The density, band gap and volume per atom of crystals that contain scandium

I ran PBEsol calculations in VASP 6.6.1 for 10 crystals that contain scandium, and the table gives the density, band gap and volume per atom that came out of them. I did not calculate the mean atomic mass. It comes directly from the chemical formula.

<table>
<tr><th>crystal</th><th>structure</th><th>density (g/cm³)</th><th>band gap (eV)</th><th>volume per atom (Å³)</th><th>mean atomic mass (u)</th></tr>
<tr><td>YSc3InN5</td><td>Cmmm</td><td>5.573</td><td>0.3</td><td>12.2</td><td>40.9</td></tr>
<tr><td>ScAuGe</td><td>P4/nmm</td><td>8.221</td><td>0.0</td><td>21.2</td><td>104.9</td></tr>
<tr><td>LaSc2GaO6</td><td>R3</td><td>5.501</td><td>4.3</td><td>11.9</td><td>39.5</td></tr>
<tr><td>Sc4Te3Se</td><td>C2/m</td><td>5.716</td><td>0.0</td><td>23.3</td><td>80.2</td></tr>
<tr><td>Rb2ScAgCl6</td><td>P4/mmm</td><td>3.277</td><td>1.7</td><td>27.2</td><td>53.6</td></tr>
<tr><td>Sc2TaNbO8</td><td>Pnc2</td><td>5.942</td><td>2.9</td><td>11.5</td><td>41.0</td></tr>
<tr><td>BaCaScNbO6</td><td>R3</td><td>5.206</td><td>3.3</td><td>13.1</td><td>41.1</td></tr>
<tr><td>ScHfVW2Mo</td><td>Cm</td><td>11.821</td><td>0.0</td><td>17.3</td><td>123.0</td></tr>
<tr><td>ScZn2Ge</td><td>P4/mmm</td><td>6.452</td><td>0.0</td><td>16.0</td><td>62.1</td></tr>
<tr><td>Sc3Al2GaN6</td><td>R3</td><td>3.813</td><td>2.8</td><td>12.4</td><td>28.5</td></tr>
</table>

The highest density in the table belongs to ScHfVW2Mo, at 11.821 g/cm³, and the lowest to Rb2ScAgCl6, at 3.277 g/cm³. A higher mean atomic mass usually goes with a higher density here. Rb2ScAgCl6 and YSc3InN5 go against this: with 53.6 u against 40.9 u, Rb2ScAgCl6 has the higher mean atomic mass, while its density (3.277 g/cm³) is lower than that of YSc3InN5 (5.573 g/cm³). Rb2ScAgCl6 is the less dense of the two although its atoms are heavier. The reason is that they take up more room, 27.2 Å³ per atom against 12.2 Å³ for YSc3InN5.